This table holds calculated ionisation energy, layer spacing, band gap and electron affinity for 20 sheets that contain sulfur. The method is PBE+D3(BJ), and the program is VASP 6.6.1.

```
crystal	form	ionisation energy (eV)	layer spacing (Å)	band gap (eV)	electron affinity (eV)
In2S3	parallel, S over a deeper S	6.69	8.8323	0.84	5.8
TiSn4S10	2 layers	6.45	5.7705	0.63	5.8
ZrHf2S6	2 layers	6.33	5.7741	1.07	5.3
ZrHf4S10	2 layers	6.32	5.7782	1.07	5.2
Pd3P2S8	2 layers	6.25	7.3175	1.57	4.7
HfS2	5 layers	6.24	5.7540	1.01	5.2
HgSbS3	2 layers	6.13	6.9851	1.06	5.1
Hf2TiS6	2 layers	6.12	5.7147	0.51	5.6
ZrHfSeS3	2 layers	5.97	5.8746	0.74	5.2
Hf2SeS3	2 layers	5.92	5.8956	0.77	5.2
Ta2S5	2 layers	5.89	5.5493	0.17	5.7
HfS3	2 layers	5.87	8.8315	1.03	4.8
GeSnSe2S2	2 layers	5.80	5.8900	0.24	5.6
ZrHfSe2S2	3 layers	5.73	5.9193	0.50	5.2
ZrHfSe3S	2 layers	5.62	6.0283	0.42	5.2
Bi2Se2S	2 layers	5.61	9.4052	0.53	5.1
SiS2	3 layers	5.52	5.4793	1.56	4.0
PtS2	2 layers	5.51	4.7972	0.80	4.7
Pt3SnSe6S2	2 layers	5.27	5.2951	0.63	4.6
Bi2Te2S	3 layers	5.02	9.7845	0.44	4.6
```

Crystals with a higher ionisation energy mostly have a larger electron affinity as well. Against this tendency, the ionisation energy of Pd3P2S8 exceeds that of GeSnSe2S2 (6.25 eV against 5.80 eV), while its electron affinity is smaller: 4.7 eV against 5.6 eV.